## Crystals of space group Immm: calculated minimum optical phonon frequency, static permittivity and refractive index

Each row of the table below is one of 11 crystals of space group Immm. The columns give the minimum optical phonon frequency, static permittivity and refractive index, which we calculated with PBEsol in Quantum ESPRESSO 7.5.

```
crystal    min. optical phonon at Γ (cm⁻¹)  static relative permittivity  long-wavelength refractive index
LiC                                  290.8                          6.19                               1.8
Cs3BrCl2                              39.6                          6.22                               1.6
CsO                                   68.2                          7.86                               1.8
Si3GeO8                              199.1                         12.00                               1.9
SiGe3O8                              164.7                         13.58                               2.0
Mg2ZnO3                              157.2                         14.14                               2.0
Si2GeSnO8                            132.3                         14.55                               2.0
Li2AgCl3                              44.2                         19.80                               1.9
Hf2SeN2                               46.4                         25.08                               2.9
Al2GaN3                              194.7                         25.58                               2.4
Sc2InN3                              135.6                         43.77                               3.1
```

The static permittivity and the refractive index tended to move together. Crystals whose static permittivity was higher mostly had a refractive index that was higher. The trend breaks for Li2AgCl3 and SiGe3O8. Although the static permittivity of Li2AgCl3 is higher (19.80, compared with 13.58 for SiGe3O8), the refractive index of Li2AgCl3 is lower (1.9, compared with 2.0). Averaged over the 3 crystals that contain nitrogen, the refractive index was 2.8. Averaged over the others, it was 1.9.